### Computed band gap and volume per atom for crystals that contain bismuth

For 9 crystals that contain bismuth I computed the band gap and volume per atom with PBEsol. The calculations were carried out in VASP, and the table summarizes the results.

```
crystal             band gap (eV)  volume per atom (Å³)
Li2Mg2BiAs (P-4m2)            0.5                22.359
Ga2BiN3 (Cm)                  0.6                13.631
CuBiC2O6 (R-3)                1.1                11.396
Cs2NaBiF6 (P4/mmm)            3.2                19.856
SrBi2S6 (P-31m)               0.0                27.320
NaTi2BiO6 (Fm-3m)             1.5                11.454
BiO2 (fluorite)               0.0                13.473
Cd2Bi2O7 (Fd-3m)              0.0                13.932
ScTi2BiO6 (R3)                0.0                11.633
```

A similar volume per atom does not imply a similar band gap here. The volume per atom of NaTi2BiO6 is 11.454 Å³ and that of ScTi2BiO6 is 11.633 Å³, but their band gaps are 1.5 eV and 0.0 eV. I see no systematic connection between the band gap and the volume per atom in these data.